Elastic constant C33, bulk modulus, minimum optical phonon frequency and mean nearest-neighbour distance for crystals of space group P3m1 that contain oxygen

MACE calculations with MACE-MPA-0+D3(BJ) give the elastic constant C33, bulk modulus, minimum optical phonon frequency and mean nearest-neighbour distance listed here for 9 crystals of space group P3m1 that contain oxygen.

| crystal | C33 (GPa) | bulk modulus (GPa) | min. optical phonon at Γ (cm⁻¹) | mean nearest-neighbour distance (Å) |
|---|---|---|---|---|
| MgZnCd2O4 | 180.71 | 102.24 | 33.05 | 2.05 |
| Mg3Zn2CdO6 | 201.62 | 119.08 | 41.34 | 1.99 |
| MgZnCdO3 | 206.55 | 110.90 | 50.02 | 2.01 |
| La5YO9 | 127.01 | 115.78 | 50.22 | 2.39 |
| GePbCO | 169.12 | 100.01 | 54.41 | 2.04 |
| ScGaO3 | 70.09 | 87.03 | 96.14 | 1.93 |
| Ba2SrTi3O9 | 253.15 | 126.70 | 100.71 | 2.06 |
| YGaO3 | 79.63 | 96.59 | 103.18 | 2.02 |
| LuYO3 | 196.94 | 162.34 | 115.97 | 2.24 |

Bulk modulus ranges from 87.03 GPa for ScGaO3 to 162.34 GPa for LuYO3. Where the bulk modulus is higher, the elastic constant C33 is usually higher too. Compare La5YO9 and MgZnCd2O4: the bulk modulus is higher for La5YO9 (115.78 GPa, against 102.24 GPa), but the elastic constant C33 is lower (127.01 GPa, against 180.71 GPa).

Not every crystal here is known to be makeable. Calculations of this kind cannot settle that, and some of these crystals exist only on paper.